**Density and volume per atom of crystals that contain carbon**

This table reports calculated density and volume per atom for 14 crystals that contain carbon. The calculations used PET-OMAD-S in UPET 0.3.1. The mean atomic mass requires no calculation, since it is fixed by the chemical formula. Whether each of these crystals can actually be made is not shown by such calculations. Some are known only on paper.

```
crystal           density (g/cm³)  mean atomic mass (u)  volume per atom (Å³)
MgCN2 (I-42d)                 1.9                  16.1                13.814
Si3C (Fmm2)                   2.6                  24.1                15.322
ZrSiC2 (Pm)                   4.8                  35.8                12.412
ScZrBC2 (Cmcm)                4.9                  34.2                11.532
Zr4Al2CN (P-3m1)              5.6                  55.6                16.478
Si2GeSn3C6 (Cm)               5.8                  46.4                13.341
Ti2NbCN2 (P3m1)               6.4                  38.1                 9.906
Hf2Ti2CN3 (Pmm2)              9.9                  63.3                10.583
TiTa2C3 (P-3m1)              11.6                  74.3                10.605
TaMoC2 (R-3m)                11.8                  75.2                10.559
Hf2SiC (Pmc2_1)              11.9                  99.3                13.880
Hf4NbC3N2 (Imm2)             12.4                  87.1                11.667
Hf4CN2 (I-4m2)               13.5                 107.7                13.288
HfWCN (P3m1)                 14.6                  97.1                11.048
```

Across the table, density and mean atomic mass tend to increase together: crystals with a higher density mostly have a higher mean atomic mass. The tendency does not hold for Ti2NbCN2 relative to Zr4Al2CN: with 6.4 g/cm³ against 5.6 g/cm³, Ti2NbCN2 has the higher density, but its mean atomic mass of 38.1 u is lower than that of Zr4Al2CN, 55.6 u. Although its atoms are heavier, Zr4Al2CN is the less dense of the two, because they take up more room, 16.478 Å³ per atom against 9.906 Å³ for Ti2NbCN2. As density is the mean atomic mass divided by the volume per atom, this accounts fully for the difference.